## Formation energy, mean nearest-neighbour distance and band gap for a set of crystals of space group Cm that contain sulfur

This table gathers calculated values of formation energy, mean nearest-neighbour distance and band gap for 20 crystals of space group Cm that contain sulfur. The calculations used rev-vdW-DF2 and were run in VASP 6.6.1.

```
crystal        formation energy (eV/atom)  mean nearest-neighbour distance (Å)  band gap (eV)
Bi3SbTe4S2                        −0.2681                                2.959            0.2
Sb4Te4SeS                         −0.1687                                2.919            0.3
Bi6Te3SeS5                        −0.3267                                2.866            0.9
PbTe3S                            −0.0850                                2.859            0.0
Bi2Sb2TeSe3S2                     −0.2985                                2.798            0.4
GeTe3S                            −0.0081                                2.723            0.0
Ta2W2Te7S                         −0.2658                                2.676            0.0
Hf3Te2Se3S                        −1.2259                                2.671            0.0
HfSn2Se3S3                        −0.7507                                2.611            0.3
HfSeS                             −1.5358                                2.580            0.5
Mo4Te4Se3S                        −0.4900                                2.572            0.5
NbWTe2S2                          −0.6324                                2.538            0.0
Ga3InTe2SeS                       −0.3918                                2.531            0.2
TiSnSe2S2                         −0.8039                                2.514            0.0
NbW3Se4S4                         −0.8269                                2.464            0.0
Mo4Se5S3                          −0.8139                                2.463            0.8
Bi3SbS8                           −0.4024                                2.444            1.0
TaWMo2S8                          −1.0603                                2.415            0.0
ReMoS4                            −0.7292                                2.395            0.0
VWS4                              −0.9964                                2.365            0.0
```

As a general tendency, the formation energy is higher in crystals whose mean nearest-neighbour distance is larger. An exception appears for Hf3Te2Se3S and Bi3SbS8, where Hf3Te2Se3S has the larger mean nearest-neighbour distance (2.671 Å against 2.444 Å) but a lower formation energy (−1.2259 eV/atom against −0.4024 eV/atom). We see the same departure for HfSeS compared with ReMoS4. The mean nearest-neighbour distance is larger for HfSeS (2.580 Å against 2.395 Å), yet the formation energy is lower for HfSeS (−1.5358 eV/atom against −0.7292 eV/atom). HfSeS and Mo4Te4Se3S have nearly the same mean nearest-neighbour distance (2.580 Å and 2.572 Å) but clearly different formation energies (−1.5358 eV/atom and −0.4900 eV/atom). The mean nearest-neighbour distance is largest for Bi3SbTe4S2 (2.959 Å) and smallest for VWS4 (2.365 Å).